Calculated formation energy, volume per atom and density for crystals that contain gold

For 16 crystals that contain gold, formation energy, volume per atom and density were calculated with PET-MAD-S 1.6, using UPET. The table gives the results.

```
crystal     structure  formation energy (eV/atom)  volume per atom (Å³)  density (g/cm³)
Au3Se2        P-42_1m                      0.1535                  22.7           10.972
CuAu2Sn          P4mm                      0.0365                  17.9           13.382
Cu3Au            Pmm2                      0.0224                  13.2           12.188
CuAuSn           R-3m                      0.0197                  19.1           10.980
InAg9AuBi        Amm2                      0.0160                  18.8           10.982
GaAgAu2         F-43m                      0.0073                  17.3           13.720
CuAu           P4/mmm                     −0.0473                  14.6           14.799
InAu2Sb        P2_1/m                     −0.0875                  22.3           11.756
Nb6AlAu          Pm-3                     −0.1895                  17.7            9.177
LiAu4            R-3m                     −0.1998                  16.9           15.661
In3Au2Pd          R3m                     −0.2477                  22.2           10.540
AlAu             Pnma                     −0.3989                  17.4           10.659
KAu3S2           C2/m                     −0.4051                  26.7            7.204
KNa2Au3Sb2        R3m                     −0.4282                  27.9            6.847
Zr2CuAuSi4      P-4m2                     −0.5032                  16.3            7.056
Rb2GaAuCl6      Fm-3m                     −1.4576                  26.3            4.104
```

Mostly, the formation energy is higher in crystals whose density is higher. The tendency does not always hold. For LiAu4, the density is higher than for Au3Se2 (15.661 g/cm³ against 10.972 g/cm³), and still its formation energy is lower (−0.1998 eV/atom against 0.1535 eV/atom).